**Crystals of space group Immm: formation energy and degree of spin polarisation near the Fermi level**

The table lists the formation energy and degree of spin polarisation near the Fermi level of 7 crystals of space group Immm, calculated with PBEsol in VASP 6.6.1.

| crystal | formation energy (eV/atom) | degree of spin polarisation (%) |
|---|---|---|
| Ni2Au | 0.096 | 74.15 |
| Co2Pd | 0.085 | 75.13 |
| Fe3Pd | 0.080 | 58.81 |
| Fe4Ni3 | -0.011 | 40.15 |
| VW2N3 | -0.402 | 28.63 |
| Nb2CrCN2 | -0.787 | 6.80 |
| BaY2CoO5 | -2.851 | 43.59 |

A higher formation energy mostly goes with a higher degree of spin polarisation near the Fermi level in this table. The tendency does not hold for VW2N3 and BaY2CoO5: VW2N3 has the higher formation energy, -0.402 eV/atom against -2.851 eV/atom, but a lower degree of spin polarisation near the Fermi level, 28.63 % against 43.59 %.